## Calculated elastic constant C11, basal-plane lattice thermal conductivity at 300 K, mean nearest-neighbour distance and elastic constant C44 of crystals of space group R-3m that contain germanium

Calculations with PET-MAD-S 1.6, carried out in UPET, provided the elastic constant C11, basal-plane lattice thermal conductivity at 300 K, mean nearest-neighbour distance and elastic constant C44 of the 8 crystals of space group R-3m that contain germanium given in the table.

| crystal | C11 (GPa) | basal-plane lattice thermal conductivity at 300 K (W/(m K)) | mean nearest-neighbour distance (Å) | C44 (GPa) |
|---|---|---|---|---|
| Si3Ge3N8 | 614.4 | 43 | 1.8315 | 189 |
| SiGe5N8 | 529.8 | 43 | 1.9004 | 158 |
| HfGe5N8 | 463.3 | 10 | 1.9370 | 140 |
| Ge5SnN8 | 452.9 | 28 | 1.9413 | 140 |
| ZnGeN2 | 444.3 | 7 | 2.0767 | 60 |
| Ge3Sn3N8 | 388.6 | 25 | 2.0368 | 108 |
| Zr3Ge3N8 | 323.6 | 6 | 2.0499 | 74 |
| SiGe | 149.1 | 65 | 2.3744 | 42 |

Where the elastic constant C44 is higher, the mean nearest-neighbour distance is mostly smaller.